### Table of effective electron mass, net spin moment per atom and effective hole mass for crystals that contain manganese

The effective electron mass, net spin moment per atom and effective hole mass given here for 6 crystals that contain manganese are results of PBEsol calculations run in GPAW 26.7.0.

```json
[
  {"crystal": "MnO", "structure": "R-3m", "electron mass (mₑ)": 0.323, "net moment per atom (μB)": 0.00, "hole mass (mₑ)": 0.68},
  {"crystal": "Mn3ZnF8", "structure": "P-42m", "electron mass (mₑ)": 0.467, "net moment per atom (μB)": 0.42, "hole mass (mₑ)": 3.47},
  {"crystal": "Mn2CuBiSe4", "structure": "Cm", "electron mass (mₑ)": 0.886, "net moment per atom (μB)": 0.00, "hole mass (mₑ)": 1.24},
  {"crystal": "MnCuO2", "structure": "P-1", "electron mass (mₑ)": 0.945, "net moment per atom (μB)": 0.00, "hole mass (mₑ)": 1.56},
  {"crystal": "Ti2MnSnO6", "structure": "R3", "electron mass (mₑ)": 2.305, "net moment per atom (μB)": 0.50, "hole mass (mₑ)": 2.28},
  {"crystal": "Rb2MnTe2", "structure": "Ibam", "electron mass (mₑ)": 4.990, "net moment per atom (μB)": 1.00, "hole mass (mₑ)": 0.66}
]
```

The net spin moment per atom and the effective electron mass tend to rise together across the table. An exception appears when Mn3ZnF8 is compared with MnCuO2. With a net spin moment per atom of 0.42 μB against 0.00 μB, Mn3ZnF8 has the larger net spin moment per atom, while its effective electron mass (0.467 mₑ) is smaller than that of MnCuO2 (0.945 mₑ).